I ran r2SCAN calculations in the unnamed plane-wave code for 10 crystals that contain ruthenium, and the table gives the resulting maximum zone-centre phonon frequency without LO shift, shear modulus and elastic constant C13.

| crystal | structure | max. phonon at Γ, no LO shift (cm⁻¹) | shear modulus (GPa) | C13 (GPa) |
|---|---|---|---|---|
| TaNbRu2 | P4/mmm | 209 | 90 | 182.0 |
| TaRhRu2 | P4/mmm | 216 | 147 | 234.0 |
| InRuSn4 | I4/mcm | 163 | 17 | 52.5 |
| TiRuO4 | P-42_1m | 747 | 101 | 211.2 |
| NbRuCN | R3m | 744 | 87 | 153.5 |
| CoRuSi4 | P4/mmm | 389 | 70 | 178.6 |
| Ta2CuRu | I4/mmm | 223 | 59 | 189.7 |
| TiTa3Ru2 | P4/mmm | 284 | 77 | 175.6 |
| Ti2RuMo | P4/mmm | 331 | 79 | 129.4 |
| CuAgRu | P3m1 | 228 | 56 | 103.7 |

As a rule, though not without exceptions, a higher shear modulus goes together with a higher elastic constant C13 in this table. One departure from the trend: NbRuCN has a higher shear modulus than Ta2CuRu (87 GPa versus 59 GPa), while its elastic constant C13 is lower (153.5 GPa versus 189.7 GPa). Likewise, Ti2RuMo has a higher shear modulus than CoRuSi4 (79 GPa compared with 70 GPa), while the elastic constant C13 of Ti2RuMo, 129.4 GPa, is lower than the 178.6 GPa found for CoRuSi4.